For 6 crystals of space group P6_3mc that contain gold, the formation energy and volume per atom were computed with r2SCAN in GPAW, and the results appear in the table. The average atomic mass came from the formula alone, not from the calculations.

```
crystal  formation energy (eV/atom)  mean atomic mass (u)  volume per atom (Å³)
LuAuGe                        -0.83                   148                19.990
ScGaAu                        -0.81                   104                18.402
ScAlAu                        -0.81                    90                18.461
ScAuGe                        -0.80                   105                18.721
MgAuAs                        -0.39                    99                19.619
ScAuC                          0.02                    85                15.255
```

Broadly, the crystals with the larger volumes per atom were also those with the higher mean atomic masses. Not every pair followed this tendency. ScAlAu had the larger volume per atom (18.461 Å³ against 18.402 Å³ for ScGaAu), yet its mean atomic mass was lower: 90 u against 104 u. Among these crystals, LuAuGe had the largest volume per atom, at 19.990 Å³, and ScAuC the smallest, at 15.255 Å³.